The table below lists the lattice parameter a, band gap and density of 17 crystals with the zinc-blende structure, all calculated with PW91 in SIESTA 5.4.2.

```
crystal  a (Å)  band gap (eV)  density (g/cm³)
GaAs      5.78           0.00              5.0
PdSi      5.47           0.00              5.5
GePb      6.48           0.00              6.8
InSb      6.64           0.00              5.4
GeSn      6.25           0.00              5.2
TiGe      5.86           0.27              4.0
CdSe      6.16           0.58              5.4
SiGe      5.64           0.72              3.7
ZnO       4.62           0.84              5.5
SiC       4.40           1.42              3.1
GaP       5.54           1.54              3.9
AlAs      5.76           1.60              3.5
AlP       5.54           1.62              2.3
ZnS       5.47           2.16              4.0
MgTe      6.53           2.41              3.6
AlN       4.41           3.33              3.2
MgO       4.63           3.38              2.7
```

Consider the series AlN 3.33 eV, AlP 1.62 eV, AlAs 1.60 eV, where one element moves down its group. Each step lowers the band gap. On the whole, density and band gap pull in opposite directions here: where the density is higher, the band gap is usually smaller. Exceptions exist. Take ZnO: its density, 5.5 g/cm³, is higher than that of GaAs, 5.0 g/cm³. Yet its band gap, 0.84 eV, is larger than that of GaAs, 0.00 eV. Another pair that does not follow the trend is ZnS and SiC. The higher density belongs to ZnS, 4.0 g/cm³ against 3.1 g/cm³, but ZnS has the larger band gap, 2.16 eV against 1.42 eV.

Expect the PW91 band gaps to be on the small side compared with measured values.